# Point defects in crystals that contain tellurium: calculated maximum gap near the Fermi level and distance to the site's neighbours

Below are calculated values of the maximum gap near the Fermi level and distance to the site's neighbours for 14 point defects in crystals that contain tellurium, obtained with PBE in VASP.

| crystal | crystal structure | defect | max. gap near the Fermi level (eV) | mean distance to neighbours (Å) |
|---|---|---|---|---|
| Li2ZrTeO6 | R3 | Nb-doped, cell of 40 atoms | 2.8 | 1.998 |
| WTeO6 | R-3 | Mo-doped, +1% biaxial strain in the (0001) plane, cell of 32 atoms | 1.4 | 1.911 |
| MgCdTe2 | P-4m2 | S-doped, cell of 32 atoms | 1.3 | 2.573 |
| TeO2 | P4_32_12 | F-doped, cell of 24 atoms | 1.1 | 2.102 |
| Mg2ZnCd3Te6 | C222 | 16.7% Sb | 1.0 | 2.780 |
| Mg2TeS | Cm | 12.5% Bi | 0.8 | 2.829 |
| BiSbTe3 | – | As-doped, sheet, cell of 20 atoms | 0.8 | 2.808 |
| Mg2Cd2Te3Se | Amm2 | Bi-doped, cell of 32 atoms | 0.6 | 2.914 |
| MgZn2HgTe4 | P-4m2 | Cu-doped, cell of 32 atoms | 0.6 | 2.614 |
| Bi4Te3S3 | – | I-doped, sheet, cell of 20 atoms | 0.6 | 3.252 |
| Pb2TeSe | Pm | Sb-doped, cell of 24 atoms | 0.5 | 3.050 |
| Mg3Cd3Te5Se | P3m1 | 16.7% In | 0.5 | 2.979 |
| Zn2TeSe | R3m | In-doped, cell of 28 atoms | 0.4 | 2.781 |
| Zn3TeSeS | P3m1 | I-doped, cell of 24 atoms | 0.3 | 2.866 |

Across the table, the maximum gap near the Fermi level ranges from 0.3 eV for I-doped Zn3TeSeS to 2.8 eV for Nb-doped Li2ZrTeO6. The maximum gap near the Fermi level tends to run against the distance to the site's neighbours, being smaller for most crystals whose distance to the site's neighbours is larger. Bi-doped Mg2Cd2Te3Se and In-doped Zn2TeSe run against this tendency. Although the distance to the site's neighbours of Bi-doped Mg2Cd2Te3Se is larger, 2.914 Å as against 2.781 Å, its maximum gap near the Fermi level (0.6 eV) is larger than that of In-doped Zn2TeSe (0.4 eV). The 3 crystals that contain oxygen have a mean maximum gap near the Fermi level of 1.8 eV, compared with 0.7 eV for the others.